Computed values of Debye temperature and shear modulus across crystals that contain antimony

Listed below are 8 crystals that contain antimony together with their Debye temperature and shear modulus. Each value is the result of an LDA calculation performed in the unnamed code.

| crystal | elastic Debye temperature (K) | shear modulus (GPa) |
|---|---|---|
| NaSbO3 (cubic perovskite) | 663.8 | 114.4 |
| MnCo2Sb (Heusler) | 303.6 | 42.7 |
| Ga3InSbP3 (R3m) | 336.4 | 40.7 |
| GaIn3SbP3 (R3m) | 280.9 | 31.8 |
| In4SbP3 (P-43m) | 262.9 | 29.2 |
| In4SbN3 (P-43m) | 246.7 | 26.2 |
| In4SbAs3 (P-43m) | 226.3 | 25.2 |
| In4Bi3Sb (P-43m) | 151.2 | 15.6 |

As a rule, the crystals whose Debye temperature is higher are also those whose shear modulus is higher. The tendency is not without exceptions. The tendency does not hold for Ga3InSbP3 and MnCo2Sb: with 336.4 K the Debye temperature of Ga3InSbP3 is higher than the 303.6 K of MnCo2Sb, while the shear modulus of Ga3InSbP3, 40.7 GPa, is lower than that of MnCo2Sb, 42.7 GPa. The shear modulus does not follow a monotonic course in the series In4SbN3 26.2 GPa, In4SbP3 29.2 GPa, In4SbAs3 25.2 GPa, even though only one element varies, down a group of the periodic table. No crystal in the table exceeds the shear modulus of NaSbO3, which is 114.4 GPa, and none falls below that of In4Bi3Sb, which is 15.6 GPa.